## Maximum gap near the Fermi level and maximum atomic spin moment calculated for point defects in crystals that contain cadmium

We consider 11 point defects in crystals that contain cadmium. Their maximum gap near the Fermi level and maximum atomic spin moment were calculated at the PBEsol level with VASP and are listed in the table.

| crystal | crystal structure | defect | max. gap near the Fermi level (eV) | max. spin moment of an atom (μB) |
|---|---|---|---|---|
| CdTiO3 | R-3 | 16.7% N | 2.0 | 0.5 |
| CdI2 | – | 4.17% S, sheet | 2.3 | 0.4 |
| CdTe | zinc blende | Mn-doped, cell of 32 atoms | 0.6 | 4.2 |
| Al2CdS4 | I-4 | Cd vacancy, cell of 34 atoms | 2.5 | 0.2 |
| MgCdSeS | P3m1 | Cd vacancy, cell of 35 atoms | 1.7 | 0.2 |
| CaCdMo2O8 | I-4 | Nb-doped, cell of 24 atoms | 2.5 | 0.1 |
| MnCdTe2 | Cm | Te vacancy (next to 3 Cd and 1 Mn), cell of 31 atoms | 0.5 | 4.2 |
| CdCl2 | – | Se-doped, sheet, cell of 36 atoms | 2.9 | 0.4 |
| HfCdAs2O8 | I-4m2 | Ge-doped, cell of 36 atoms | 2.7 | 0.1 |
| Na3Li3CdBr8 | C2/m | Li vacancy (site 2 of 2), cell of 29 atoms | 3.3 | 0.1 |
| CdHClO | P6_3mc | Cd vacancy, cell of 31 atoms | 2.6 | 0.3 |

Crystals with a larger maximum gap near the Fermi level tend to have a smaller maximum atomic spin moment, although the trend is not strict. An example that departs from the trend is Se-doped CdCl2. Its maximum gap near the Fermi level of 2.9 eV lies above the 2.5 eV of Nb-doped CaCdMo2O8, yet its maximum atomic spin moment is larger: 0.4 μB against 0.1 μB.